What follows is a table of 10 point defects in crystals that contain indium with their defect formation energy, gap between filled and empty levels and maximum shift of a host atom. None of the values is measured. All were calculated at the PBEsol level using Quantum ESPRESSO.

| crystal | crystal structure | defect | defect formation energy (eV) | gap between filled and empty levels (eV) | max. shift of a host atom (Å) |
|---|---|---|---|---|---|
| ScInN2 | Pmm2 | Sc-on-In antisite (site 1 of 3), cell of 24 atoms | -4.647 | 1.261 | 0.08 |
| In2CS | R3m | S-on-C antisite, cell of 28 atoms | -2.604 | 0.441 | 0.26 |
| Al2In2PN3 | Pm | In vacancy (next to 2 N and 2 P), −2.4% biaxial strain in the (001) plane, cell of 31 atoms | -1.174 | 0.037 | 0.67 |
| Y2Sc2InN5 | R3m | Sc-on-Y antisite (site 2 of 2), cell of 30 atoms | -0.335 | 0.544 | 0.08 |
| InTe | I4/mcm | In-on-Te antisite, cell of 32 atoms | 0.836 | 0.000 | 0.26 |
| Al3InO6 | R3 | Li interstitial, cell of 41 atoms | 1.025 | 0.000 | 0.24 |
| AlInAs2 | Cm | In vacancy (site 2 of 3), cell of 23 atoms | 3.114 | 0.000 | 0.45 |
| ScIn3N4 | P4/mmm | In-on-Sc antisite, −3% biaxial strain in the (001) plane, cell of 32 atoms | 3.988 | 0.287 | 0.05 |
| AlInP2 | P-4m2 | In vacancy, −1% biaxial strain in the (001) plane, cell of 31 atoms | 3.997 | 0.000 | 0.37 |
| InN | zinc blende | In vacancy, cell of 31 atoms | 6.501 | 0.000 | 0.24 |

If we compare the gap between filled and empty levels with the defect formation energy, the one generally rises as the other falls, though not in every case. The tendency does not always hold. For the In-on-Sc antisite in ScIn3N4 the gap between filled and empty levels is 0.287 eV, for the In-on-Te antisite in InTe it is 0.000 eV. The defect formation energy of the In-on-Sc antisite in ScIn3N4 is 3.988 eV, which is higher than the 0.836 eV of the In-on-Te antisite in InTe. The 3 crystals that contain scandium have a mean gap between filled and empty levels of 0.697 eV, the others one of 0.068 eV.

The defects are neutral, and their energies refer to atoms exchanged with the pure elements.